**Effective hole mass and minimum direct gap of crystals that contain oxygen from calculation**

The table below gives the effective hole mass and minimum direct gap for 12 crystals that contain oxygen. All values were obtained from PBEsol calculations carried out in SIESTA 5.4.2. The geometries underlying these results were relaxed with LDA in a preceding step. Not every crystal treated here is necessarily one that can be made, since calculations of this kind do not show this, and some exist only on paper.

```
crystal            hole mass (mₑ)  minimum direct gap (eV)
Ba3W2O9 (R-3c)               3.21                     3.45
ScTaSi2O8 (I-4m2)            2.23                     3.96
YScTa2O8 (P2)                1.83                     4.20
TaAlSi2O8 (I-4m2)            1.81                     4.33
LaYSc2O6 (Cm)                1.80                     3.36
HfGeSn2O8 (Cmm2)             1.61                     1.84
Al2GaInO6 (P-3m1)            1.37                     2.95
SrTiSnPbO6 (I-4)             1.30                     2.84
LaLu2YO6 (P-3m1)             1.17                     3.17
ZrHfTiO6 (P3m1)              0.70                     2.11
Sc2GaInO6 (P-3m1)            0.69                     2.28
Lu2GaInO6 (P-3m1)            0.56                     1.22
```

A larger effective hole mass is, for most of the crystals, accompanied by a larger minimum direct gap. This trend is not without exceptions. Ba3W2O9 has a larger effective hole mass than TaAlSi2O8 (3.21 mₑ against 1.81 mₑ), yet its minimum direct gap is smaller (3.45 eV against 4.33 eV).

A further exception concerns HfGeSn2O8 and LaLu2YO6: HfGeSn2O8 has the larger effective hole mass (1.61 mₑ against 1.17 mₑ), yet its minimum direct gap of 1.84 eV is smaller than the 3.17 eV found for LaLu2YO6. A mean effective hole mass of 0.87 mₑ is found for the 3 crystals that contain indium, and one of 1.74 mₑ for all others. The largest effective hole mass in the table belongs to Ba3W2O9 (3.21 mₑ) and the smallest effective hole mass to Lu2GaInO6 (0.56 mₑ).